Calculations were carried out with the unnamed code at the PBEsol level for 14 point defects in crystals that contain antimony. The outward shift of the neighbours and defect formation energy obtained are listed below.

| crystal | crystal structure | defect | mean outward shift of neighbours (Å) | defect formation energy (eV) |
|---|---|---|---|---|
| Ga2SbAs | R3m | As vacancy, cell of 27 atoms | -0.63 | 2.418 |
| Ga4In2Sb5As | Pm | Ga vacancy (site 3 of 4), cell of 23 atoms | -0.50 | 1.497 |
| Al6SbAs5 | P3m1 | As vacancy (site 2 of 5), cell of 47 atoms | -0.32 | 3.560 |
| AlGa4InSb6 | R3 | Sb vacancy (next to 4 Ga), cell of 23 atoms | -0.30 | 2.908 |
| AlSb | zinc blende | Al vacancy, cell of 53 atoms | -0.28 | 2.211 |
| AlGa2Sb3 | P3m1 | Ga-on-Sb antisite (site 1 of 6), cell of 36 atoms | -0.17 | 1.073 |
| GeSnSb4Te8 | P-1 | Sb vacancy (site 1 of 2), cell of 27 atoms | -0.14 | 0.603 |
| In7SbAs6 | I-4m2 | As-on-In antisite (site 4 of 4), cell of 28 atoms | -0.03 | 1.379 |
| ScPd6Sb | P4/mmm | Sc vacancy, cell of 31 atoms | -0.02 | 4.635 |
| MgSb2O6 | P4_2/mnm | O vacancy (site 2 of 2), cell of 35 atoms | -0.01 | 3.735 |
| AlGa3Sb4 | Cm | Ga-on-Al antisite (site 1 of 2), cell of 32 atoms | -0.01 | -0.003 |
| Ca4In4SbAs3 | R3m | As vacancy, cell of 23 atoms | 0.03 | 2.241 |
| PtSbAs | P2_13 | Pt-on-As antisite, cell of 48 atoms | 0.04 | 1.840 |
| ScSbTe2Se | R3m | Te vacancy (next to 3 Sc), −1% biaxial strain in the (0001) plane, cell of 34 atoms | 0.27 | 2.628 |

The extremes of the defect formation energy are given by the Sc vacancy in ScPd6Sb with 4.635 eV at the upper end and by the Ga-on-Al antisite in AlGa3Sb4 with -0.003 eV at the lower end. From the values obtained, no clear connection between the defect formation energy and the outward shift of the neighbours is found.